### Table of maximum gap near the Fermi level and maximum atomic spin moment for point defects in crystals that contain magnesium

For 17 point defects in crystals that contain magnesium, the maximum gap near the Fermi level and maximum atomic spin moment below were calculated with LDA in SIESTA 5.4.2. Crystal structures come from a prior relaxation with r2SCAN.

| crystal | crystal structure | defect | max. gap near the Fermi level (eV) | max. spin moment of an atom (μB) |
|---|---|---|---|---|
| Mg4ZnO5 | R-3m | Mg vacancy (site 1 of 2), cell of 39 atoms | 3.406 | 0.277 |
| Mg2FeH6 | Fm-3m | Mg vacancy, cell of 35 atoms | 1.447 | 0.501 |
| MgZnCd2S4 | P3m1 | Mn-doped, cell of 32 atoms | 1.296 | 4.499 |
| Cs2MgZnF6 | Fm-3m | Sb-doped, cell of 40 atoms | 4.740 | 0.581 |
| MgZnO2 | Pmc2_1 | Mg vacancy, cell of 31 atoms | 2.170 | 0.365 |
| Mg2InSbN4 | Pmn2_1 | Ag-doped, cell of 64 atoms | 0.568 | 0.251 |
| MgH2 | rutile | Mg vacancy, cell of 47 atoms | 2.931 | 0.208 |
| Na2MgSe2 | Ibam | P-doped, cell of 30 atoms | 1.446 | 0.624 |
| MgAl4CdO8 | F-43m | Mg-on-Al antisite, cell of 28 atoms | 3.672 | 0.147 |
| MgVO3 | Cmcm | Bi-doped, cell of 40 atoms | 1.507 | 1.008 |
| Mg2AlAgTe4 | I-42m | Sb-doped, cell of 40 atoms | 1.308 | 0.419 |
| MgScGaO4 | R3m | Sc vacancy, cell of 27 atoms | 2.679 | 0.600 |
| MgTe | wurtzite | Sb-doped, cell of 36 atoms | 1.952 | 0.470 |
| Mg2GeO4 | spinel | Ag-doped, cell of 56 atoms | 1.747 | 0.397 |
| Mg2Zn3O5 | Cm | Zn vacancy (site 2 of 3), cell of 29 atoms | 1.903 | 0.316 |
| Mg2CdHgTe4 | Pm | Mg vacancy (site 1 of 2), cell of 31 atoms | 0.840 | 0.001 |
| MgSc2GeO6 | P2_1/c | P-doped, cell of 40 atoms | 1.891 | 0.609 |

There is no evident relation between maximum atomic spin moment and maximum gap near the Fermi level in these data. The maximum atomic spin moment ranges from 0.001 μB for the Mg vacancy in Mg2CdHgTe4 to 4.499 μB for Mn-doped MgZnCd2S4. Mean maximum atomic spin moment: 1.549 μB for the 3 crystals that contain cadmium, 0.473 μB for the rest.